This table covers 17 crystals of space group P3m1. Their volume per atom and formation energy were calculated in UPET at the PET-OMAD-S level. Unlike the other columns, the mean atomic mass follows directly from the formula.

\begin{tabular}{lrrr}
\hline
crystal & mean atomic mass (u) & volume per atom (Å³) & formation energy (eV/atom) \\
\hline
ZnCdSnTe3 & 113 & 34.89 & -0.22 \\
MgPbSe2 & 97 & 31.71 & -0.72 \\
SiSn3 & 96 & 30.64 & 0.11 \\
Al2Ga3InSb6 & 92 & 29.68 & -0.10 \\
Mg2HgPbSe4 & 97 & 29.58 & -0.70 \\
ZnCd3Sn2Se5S & 89 & 28.57 & -0.43 \\
Ge2SnTe2Se & 100 & 26.27 & -0.21 \\
NaLiTeSe & 59 & 24.85 & -0.72 \\
AlInAsP & 62 & 24.07 & -0.31 \\
AgSn & 113 & 21.38 & 0.07 \\
AlInAsN & 58 & 18.73 & -0.15 \\
Ga2SbN & 69 & 17.84 & -0.12 \\
GaIn7N8 & 62 & 15.02 & -0.06 \\
Zr2CN & 52 & 12.26 & -1.50 \\
YGaBN3 & 35 & 11.54 & -0.52 \\
AlGa7N8 & 39 & 11.27 & -0.72 \\
ScAlB2N4 & 19 & 8.97 & -0.93 \\
\hline
\end{tabular}

The largest volume per atom in the table belongs to ZnCdSnTe3 (34.89 Å³), the smallest to ScAlB2N4 (8.97 Å³). Crystals with a higher mean atomic mass tend to have a larger volume per atom as well. Compare AgSn and Al2Ga3InSb6: AgSn has the higher mean atomic mass, 113 u against 92 u, yet its volume per atom of 21.38 Å³ is smaller than the 29.68 Å³ found for Al2Ga3InSb6. The 7 crystals that contain nitrogen have a mean volume per atom of 13.66 Å³, the others 28.16 Å³.